Density of states near the Fermi level and volume per atom of crystals that contain cobalt

The density of states near the Fermi level and volume per atom listed here for 16 crystals that contain cobalt are calculated values (PW91, VASP 6.6.1).

```
crystal           DOS within 0.2 eV of the Fermi level (states/eV per atom)  volume per atom (Å³)
LaCo2Si (R-3m)                                                          0.9                  17.4
CoPdGe2 (Pmn2_1)                                                        0.4                  15.0
VCo2Sn (Heusler)                                                        1.1                  13.6
Co2AgRh (P3m1)                                                          0.8                  13.6
CoPd (R-3m)                                                             1.2                  13.4
TaAlCo2 (P4/mmm)                                                        0.8                  13.2
NbAlCo2 (P4/mmm)                                                        0.9                  13.2
CoRh (CsCl type)                                                        1.6                  13.1
CoRh (R-3m)                                                             1.6                  12.8
CoRh (P-3m1)                                                            1.4                  12.7
AlCo2Mo (P4/mmm)                                                        1.2                  12.6
TiAlCo2 (P4/mmm)                                                        0.7                  12.4
GaCo (CsCl type)                                                        0.6                  12.0
CaCoO2 (P4/mmm)                                                         0.8                  11.6
AlCo (CsCl type)                                                        0.4                  11.6
VCo2Si (Heusler)                                                        1.1                  11.4
```

The volume per atom is largest for LaCo2Si (17.4 Å³) and smallest for VCo2Si (11.4 Å³). No consistent trend links density of states near the Fermi level and volume per atom in these data.